Calculations with r2SCAN, carried out in GPAW, give the formation energy and band gap of the 21 crystals that contain zinc listed below.

| crystal | formation energy (eV/atom) | band gap (eV) |
|---|---|---|
| Sc2ZnGeO6 (P-6m2) | -2.65 | 0.538 |
| RbZn2BBr2O3 (R32) | -1.97 | 4.293 |
| ZnIn4CdO8 (F-43m) | -1.71 | 1.671 |
| ZnO (zinc blende) | -1.62 | 1.138 |
| Mg3ZnS4 (P4/mmm) | -1.44 | 1.533 |
| Mg2ZnSe2S (Cmc2_1) | -1.31 | 3.156 |
| YZnSiN3 (Cc) | -1.19 | 2.570 |
| ZnAl4CdSe8 (C2) | -0.98 | 2.729 |
| Zn2CdSe3 (Cmc2_1) | -0.82 | 1.561 |
| ZnGa2Se4 (I-4) | -0.78 | 2.045 |
| Zn4TeSe3 (P3m1) | -0.76 | 1.049 |
| Cu2ZnSnS4 (I-42m) | -0.59 | 0.354 |
| Zn3Cd6HgTe8Se2 (C2) | -0.56 | 0.945 |
| Mn3ZnTe4 (P-43m) | -0.54 | 0.444 |
| ZnInPTe (R3m) | -0.47 | 0.891 |
| Zn2Ge2AsP3 (C2) | -0.28 | 1.353 |
| LuYZn17 (R3m) | -0.26 | 0.000 |
| MgZn2 (P6_3/mmc) | -0.15 | 0.000 |
| HgZnTe2 (P4/mmm) | -0.12 | 0.000 |
| MgZnAg6 (P4/mmm) | -0.07 | 0.000 |
| ZnAgP (half-Heusler) | 0.01 | 0.000 |

On the whole, a larger band gap goes with a lower formation energy in this table. An exception to the tendency is found in ZnGa2Se4 and Sc2ZnGeO6, where the band gap is larger for ZnGa2Se4 (2.045 eV versus 0.538 eV) while the formation energy of ZnGa2Se4 is higher (-0.78 eV/atom versus -2.65 eV/atom).